### Calculated substitution energy and distance to the site's neighbours for cobalt-doped crystals

We use MACE to calculate, with MACE-MPA-0, the substitution energy and distance to the site's neighbours of 17 cobalt-doped crystals. The table collects the results.

| crystal | crystal structure | defect | substitution energy (eV) | mean distance to neighbours (Å) |
|---|---|---|---|---|
| Ta | bcc | Co-doped, cell of 32 atoms | -0.07 | 2.79 |
| AlInIr6 | P4/mmm | Co-doped, cell of 32 atoms | 0.22 | 2.79 |
| AuPt3 | Cu3Au type | Co-doped, cell of 32 atoms | -0.61 | 2.77 |
| Pd2Ir | CdI2 type | Co-doped, cell of 27 atoms | 0.02 | 2.73 |
| Ru4Si3Ge | R3 | Co-doped, cell of 32 atoms | 0.27 | 2.68 |
| Ni2Ge | P6_3/mmc | Co-doped, cell of 36 atoms | 0.26 | 2.63 |
| Al4NiPt3 | R3 | Co-doped, cell of 32 atoms | 0.35 | 2.56 |
| MnAl6 | Cmcm | Co-doped, cell of 28 atoms | -0.27 | 2.55 |
| NiSe | NiAs type | Co-doped, cell of 32 atoms | 0.18 | 2.51 |
| Fe | bcc | Co-doped, cell of 32 atoms | -0.14 | 2.49 |
| Mn2Al | I4/mmm | Co-doped, cell of 27 atoms | -0.03 | 2.44 |
| LaNiSi | I4_1md | Co-doped, −1.5% biaxial strain in the (001) plane, cell of 30 atoms | 0.46 | 2.35 |
| TiNiSi4 | P4/mmm | Co-doped, cell of 24 atoms | -0.51 | 2.31 |
| NiS2 | Pa-3 | Co-doped, cell of 24 atoms | -0.27 | 2.31 |
| MnB2 | P6/mmm | Co-doped, cell of 24 atoms | 0.92 | 2.22 |
| NiB | Cmcm | Co-doped, cell of 24 atoms | -0.20 | 2.12 |
| FeNiB2 | Amm2 | Co-doped, cell of 24 atoms | -0.36 | 2.12 |

For Co-doped Al4NiPt3 and Co-doped MnAl6, the distance to the site's neighbours is almost equal at 2.56 Å and 2.55 Å, whereas the substitution energy comes to 0.35 eV and -0.27 eV. The substitution energy does not follow the distance to the site's neighbours in any clear way across these crystals. Splitting the table, we find a mean distance to the site's neighbours of 2.15 Å among the 3 crystals that contain boron and 2.56 Å among the remaining ones. We treat the defects as neutral and take the pure elements as the source and sink of exchanged atoms.